# Computed values of density, formation energy, mean nearest-neighbour distance and band gap for crystals of space group C2/m that contain lead

This table gives calculated values of the density, formation energy, mean nearest-neighbour distance and band gap for 13 crystals of space group C2/m that contain lead, with every calculation done in GPAW 26.7.0 at the PBE level.

\begin{tabular}{lrrrr}
\hline
crystal & density (g/cm³) & formation energy (eV/atom) & mean nearest-neighbour distance (Å) & band gap (eV) \\
\hline
Na2GePbS4 & 4.22 & -0.597 & 2.62 & 0.000 \\
K2SiPbTe4 & 5.01 & -0.412 & 3.04 & 0.000 \\
Ge5Pb & 5.92 & 0.147 & 2.54 & 0.000 \\
Ag2GePbS4 & 6.38 & -0.168 & 2.68 & 0.000 \\
Sr2ZrPbO6 & 6.46 & -2.503 & 2.19 & 2.055 \\
Sr2SnPbO6 & 6.83 & -1.950 & 2.18 & 0.921 \\
Pb5TeS4 & 7.52 & -0.499 & 2.98 & 0.519 \\
CdPbTe2 & 7.53 & -0.332 & 3.12 & 0.000 \\
Pb6Se5S & 7.85 & -0.556 & 3.05 & 0.384 \\
Pb6Te5O & 7.93 & -0.421 & 2.94 & 0.633 \\
Pb3TeSe2 & 7.94 & -0.498 & 3.12 & 0.482 \\
In3Pb2 & 8.65 & 0.004 & 3.39 & 0.000 \\
LaTaPb2O6 & 8.65 & -2.283 & 2.15 & 1.984 \\
\hline
\end{tabular}

Taking only the 4 crystals that contain oxygen, the mean band gap is 1.398 eV, while for the remaining crystals it is 0.154 eV. In most cases, the crystals with a larger band gap are the ones whose formation energy is lower, so the two properties tend to change in opposite directions. Pb6Te5O does not follow this trend, however: its band gap is larger than that of Na2GePbS4 (0.633 eV against 0.000 eV), yet its formation energy, -0.421 eV/atom, is higher than the -0.597 eV/atom of Na2GePbS4.